## Density of states near the Fermi level, volume per atom and density of crystals of space group P-6m2 that contain germanium

The following table reports the density of states near the Fermi level, volume per atom and density of 10 crystals of space group P-6m2 that contain germanium. All values were computed at the r2SCAN level with VASP.

| crystal | DOS within 0.2 eV of the Fermi level (states/eV per atom) | volume per atom (Å³) | density (g/cm³) |
|---|---|---|---|
| CaAlGe | 0.3 | 22.9 | 3.377 |
| SrAlGe | 0.4 | 25.4 | 4.072 |
| Li2CdGe | 0.5 | 18.7 | 4.425 |
| BaAlGe | 0.5 | 28.4 | 4.613 |
| Ti4AlGeC2 | 0.4 | 13.6 | 4.808 |
| AlInGe4N2 | 0.3 | 17.6 | 5.444 |
| Cd3Ge3B2C2 | 0.3 | 15.6 | 6.386 |
| MgNi4Ge | 0.6 | 11.8 | 7.793 |
| Co4SiGe | 0.8 | 10.8 | 8.653 |
| Co4PtGe | 1.0 | 12.4 | 11.216 |

Among the crystals considered, BaAlGe has the largest volume per atom (28.4 Å³) and Co4SiGe the smallest (10.8 Å³). The data indicate an inverse tendency: where the density is higher, the volume per atom is mostly smaller. One departure from the trend involves BaAlGe and CaAlGe: BaAlGe has the higher density of the two (4.613 g/cm³ versus 3.377 g/cm³) but the larger volume per atom (28.4 Å³ versus 22.9 Å³). That BaAlGe is denser than CaAlGe while occupying more volume per atom is explained by the average atomic mass, which is 79.0 u for BaAlGe against 46.6 u for CaAlGe. Because density is the mean atomic mass over the volume per atom, the heavier atoms fully account for the result.